We calculated the maximum atomic spin moment and density of states near the Fermi level of 13 point defects in crystals that contain platinum with r2SCAN+rVV10, using the unnamed code, and collected the results in the table below. All calculations start from structures relaxed with r2SCAN.

```
crystal,crystal structure,defect,max. spin moment of an atom (μB),DOS within 0.4 eV of the Fermi level (states/eV per atom)
NiPt3,Cu3Au type,"Mn-doped, cell of 32 atoms",3.970,1.11
Ni3Pt,Cu3Au type,"Fe-doped, cell of 32 atoms",3.282,1.07
NbCo4Pt,F-43m,"Pt-on-Co antisite, cell of 24 atoms",1.856,0.95
MnPt8,I4/mmm,"Mn-on-Pt antisite (next to 2 Mn and 10 Pt), cell of 27 atoms",4.143,0.92
MnNi4Pd2Pt,P4mm,"Ir-doped, cell of 32 atoms",3.830,0.91
Ni4PdPt2,R3m,6.25% Al,1.062,0.81
CoPt,P4/mmm,"Al-doped, cell of 32 atoms",2.226,0.74
Fe2NiPt,Cmmm,"Pt vacancy, cell of 31 atoms",3.147,0.65
Pt2WMo,Pmm2,"Mn-doped, cell of 32 atoms",3.805,0.57
Fe7Pt,Im-3m,"Fe vacancy (next to 8 Fe), cell of 31 atoms",3.078,0.51
AlCu3Pt4,I4/mmm,"Co-doped, cell of 32 atoms",2.004,0.40
MnPt5P,P4/mmm,"Au-doped, cell of 28 atoms",4.311,0.36
Ag3Pt,Cu3Au type,"Co-doped, cell of 32 atoms",2.043,0.28
```

The maximum atomic spin moment and the density of states near the Fermi level appear unrelated in this table, at least in any clear way. Among the 5 crystals that contain nickel, the mean density of states near the Fermi level comes to 0.91 states/eV per atom. The other crystals reach a mean of 0.59 states/eV per atom.